### Computed formation energy, effective electron mass and band gap of crystals that contain cadmium

The table lists 10 crystals that contain cadmium with their formation energy, effective electron mass and band gap, calculated with RPBE in SIESTA. The mean atomic mass is not a result of the calculations. It follows from the formula.

| crystal | mean atomic mass (u) | formation energy (eV/atom) | electron mass (mₑ) | band gap (eV) |
|---|---|---|---|---|
| ZnAl4CdO8 (F-43m) | 29.6 | -2.37 | 0.31 | 3.112 |
| Sc4ZnCdO8 (F-43m) | 34.7 | -2.82 | 0.38 | 3.020 |
| MgZnCdO3 (Cm) | 41.7 | -1.63 | 0.21 | 1.102 |
| MgZn3Cd2O6 (Cm) | 45.1 | -1.45 | 0.16 | 0.785 |
| BeCdSeS (P3m1) | 58.1 | -0.49 | 0.16 | 1.102 |
| Rb2CdHgF6 (Fm-3m) | 59.8 | -2.47 | 0.42 | 2.105 |
| BeCd3Se2S2 (P3m1) | 71.0 | -0.61 | 0.14 | 1.187 |
| MgCd3Se2S2 (P3m1) | 72.9 | -0.84 | 0.14 | 1.224 |
| Cs2CdHgCl6 (Fm-3m) | 79.2 | -1.63 | 0.20 | 0.854 |
| Cd6HgTe7 (R3m) | 126.3 | -0.44 | 0.04 | 0.362 |

The formation energy and the effective electron mass tend to move in opposite directions: a higher formation energy usually means a smaller effective electron mass. For BeCdSeS and MgCd3Se2S2, the formation energy is -0.49 eV/atom and -0.84 eV/atom, and the effective electron mass is 0.16 mₑ and 0.14 mₑ. Here the crystal with the higher formation energy has the larger effective electron mass, against the tendency.